Minimum direct gaps of crystals that contain titanium

We used ABINIT 10.8.3 with WC to calculate the minimum direct gaps of 13 crystals that contain titanium. The table shows what came out. We did not relax the structures in this step. They had already been relaxed with r2SCAN. The mean atomic mass column is simply worked out from each formula.

```
crystal     structure  mean atomic mass (u)  minimum direct gap (eV)
TiO2             Pbca                 26.62                      2.2
TiO2           P6_222                 26.62                      3.5
CaTiO3           Amm2                 27.19                      2.9
CaTiO3            R3m                 27.19                      3.0
ZrTi3O8          Immm                 30.23                      2.1
BaSrTi2O6      P4/mmm                 41.67                      2.0
Sr2TiSnO6      P4/mmm                 43.78                      2.3
Sr2TiSnO6       Fm-3m                 43.78                      3.2
Zr2HfTiO8       I-42m                 44.73                      3.6
HfTiO4         P4/mmm                 48.39                      1.4
PbTiO3           P4mm                 60.61                      2.6
ZrTi2Pb3O9         Pm                 63.50                      2.3
HfTi2Pb3O9         Pm                 69.32                      2.2
```

The minimum direct gap ranges from 1.4 eV for HfTiO4 up to 3.6 eV for Zr2HfTiO8. We looked for a link between the mean atomic mass and the minimum direct gap, but in this table there is no clear one.